# Crystals with the Heusler structure: calculated Young's modulus and lattice parameter a

Using MACE-MPA-0 calculations run in MACE 0.3.16, the Young's modulus and lattice parameter a were determined for 19 crystals with the Heusler structure. The results are shown below.

| crystal | Young's modulus (GPa) | a (Å) |
|---|---|---|
| LiAg2Sn | 40.19 | 6.65 |
| InNi2Sn | 44.61 | 6.33 |
| LiNi2Sn | 96.87 | 5.99 |
| AlCu2W | 124.72 | 5.99 |
| GaFeCo2 | 248.40 | 5.74 |
| Al2NiW | 114.66 | 6.00 |
| CsNa2Bi | 26.14 | 8.28 |
| Lu2MgIn | 66.68 | 7.40 |
| VMn2Tl | 131.42 | 6.25 |
| Al2CoRu | 309.55 | 5.87 |
| CrGaCo2 | 173.09 | 5.73 |
| MnRh2Sn | 113.24 | 6.30 |
| GdLuIn2 | 31.71 | 7.51 |
| Al2NiCu | 137.44 | 5.84 |
| CsNa2Sb | 13.90 | 8.08 |
| CsNa2As | 14.15 | 7.71 |
| TiFe2C | 150.05 | 5.32 |
| V2CrFe | 264.56 | 5.78 |
| NbNiMo2 | 96.07 | 6.22 |

Of the crystals listed, Al2CoRu has the highest Young's modulus (309.55 GPa), while the lowest Young's modulus belongs to CsNa2Sb (13.90 GPa). The lattice parameter a and the Young's modulus broadly move in opposite directions. Where the lattice parameter a is larger, the Young's modulus is usually lower. The trend does not hold for every pair. For Al2CoRu the lattice parameter a is 5.87 Å, larger than the 5.32 Å of TiFe2C, but the Young's modulus of Al2CoRu is 309.55 GPa, which is higher than the 150.05 GPa found for TiFe2C. The same kind of departure appears for VMn2Tl and LiNi2Sn. The lattice parameter a is larger for VMn2Tl than for LiNi2Sn (6.25 Å and 5.99 Å), and yet the Young's modulus of VMn2Tl is higher (131.42 GPa, compared with 96.87 GPa). No steady rise or fall of the Young's modulus is seen in CsNa2As 14.15 GPa, CsNa2Sb 13.90 GPa, CsNa2Bi 26.14 GPa, a series whose members differ only in one element taken from successive rows of the same group. Although the lattice parameter a of Al2CoRu (5.87 Å) is close to that of Al2NiCu (5.84 Å), the Young's modulus is 309.55 GPa for the one and 137.44 GPa for the other.